# Calculated values of density of states near the Fermi level and work function, films with (111) faces

For 10 films with (111) faces, the density of states near the Fermi level and work function were calculated with LDA in GPAW 26.7.0. The results are given below. The crystal structures were relaxed with PBE before these calculations.

\begin{tabular}{lrrrr}
\hline
crystal & crystal structure & film & DOS within 0.2 eV of the Fermi level (states/eV per atom) & work function (eV) \\
\hline
Co(111) & – & 8 Å, Co at the surface & 0.9 & 5.3 \\
CoNi(111) & – & 8 Å, Ni at the surface & 1.4 & 5.3 \\
CoSi2(111) & fluorite & 15.5 Å & 0.5 & 5.3 \\
Au(111) & bcc & 16.2 Å & 0.2 & 5.0 \\
Ag(111) & fcc & 21.5 Å & 0.3 & 4.8 \\
Tl2WCl6(111) & Fm-3m & 11.6 Å & 1.2 & 4.7 \\
FeW3(111) & – & 7 Å, Fe at the surface & 1.1 & 4.7 \\
W(111) & – & 7 Å, W at the surface & 0.9 & 4.6 \\
In2Au(111) & antifluorite & 15.5 Å & 0.4 & 4.2 \\
Li3In2Ag3(111) & – & 10 Å, Li at the surface & 0.6 & 3.7 \\
\hline
\end{tabular}

No consistent trend links the density of states near the Fermi level to the work function across these crystals. The 3 crystals that contain cobalt have a mean work function of 5.3 eV, against 4.5 eV for the others.